## The calculated density and volume per atom of a set of crystals that contain antimony

Using PBE+D3(BJ) in Quantum ESPRESSO 7.5, we calculated the density and volume per atom of 16 crystals that contain antimony, and the results are collected in the table below. The figure for mean atomic mass is no product of the calculations: the formula fixes it.

```
crystal	structure	density (g/cm³)	mean atomic mass (u)	volume per atom (Å³)
BiSb	R3m	8.510	165.37	32.3
BiSbTe3	P2_1/m	7.296	142.71	32.5
BiSb3Te6	Cm	6.983	133.99	31.9
Bi2Sb2Te5S	C2/m	7.100	133.15	31.1
SbI4	Imma	5.431	125.87	38.5
InSbTe2Se	R3m	6.555	114.15	28.9
In2SbAs	P-4m2	5.617	106.58	31.5
GaSb	wurtzite	5.522	95.74	28.8
SbBr3	C2/m	4.412	90.37	34.0
AlGa2B3Sb6	P3m1	6.275	77.45	20.5
AlSb	zinc blende	4.256	74.37	29.0
CdSiSbN	P3m1	5.499	69.07	20.9
Ca3SbAs	Pm-3m	3.319	63.38	31.7
Al2SbAs	P-4m2	4.037	62.66	25.8
LiSbO2	P4mm	4.766	40.17	14.0
B3SbN4	Pmm2	3.309	26.28	13.2
```

For density, BiSb sits at the upper end of the table with 8.510 g/cm³ and B3SbN4 at the lower end with 3.309 g/cm³. The density and the mean atomic mass move together for most of these crystals, a higher density generally coming with a higher mean atomic mass. The trend is not without exceptions. The density of AlGa2B3Sb6 is higher than that of SbI4, 6.275 g/cm³ compared with 5.431 g/cm³, but the mean atomic mass of AlGa2B3Sb6 is lower: 77.45 u against 125.87 u. Although its atoms are heavier, SbI4 is less dense than AlGa2B3Sb6. This comes down entirely to space: each atom in SbI4 occupies 38.5 Å³, compared with 20.5 Å³ in AlGa2B3Sb6. SbI4 (5.431 g/cm³) and CdSiSbN (5.499 g/cm³) are a near match in density. In mean atomic mass, however, they stand well apart, at 125.87 u and 69.07 u.